# Crystals of three elements: computed volume per atom, minimum direct gap and density

This table holds 13 crystals of three elements. Its columns give the volume per atom, minimum direct gap and density. All values came from LDA calculations in CP2K.

```
crystal          volume per atom (Å³)  minimum direct gap (eV)  density (g/cm³)
AlGa4As5 (I-4)                   22.2                      0.8             5.08
ZnGa2Se4 (I-4)                   22.9                      1.4             5.39
AlBN2 (P-62m)                    10.6                      2.5             2.57
Ge2Bi2Te5 (R3m)                  30.3                      0.3             7.32
K2SiF6 (Fm-3m)                   13.2                      7.8             3.07
Zn4Te3Se (Pmm2)                  25.9                      1.0             5.80
CaCO3 (R-3c)                     11.8                      5.1             2.82
Si4SnC5 (P3m1)                   11.1                      2.4             4.37
MgCd2S3 (P3m1)                   23.8                      1.3             4.02
GaInN2 (P3m1)                    13.2                      0.4             6.68
MgSiSb2 (I-42d)                  29.3                      1.1             4.20
Ca5SeS4 (C2/m)                   22.4                      2.6             3.02
AlGa2P3 (Imm2)                   19.8                      1.9             3.62
```

The highest density belonged to Ge2Bi2Te5. It came to 7.32 g/cm³. The lowest belonged to AlBN2, at 2.57 g/cm³. A larger minimum direct gap generally went with a lower density. This was a tendency, not a strict rule. An exception appeared with K2SiF6. Its minimum direct gap of 7.8 eV exceeded the 2.5 eV of AlBN2. Its density of 3.07 g/cm³ was nonetheless higher than that of AlBN2, which was 2.57 g/cm³.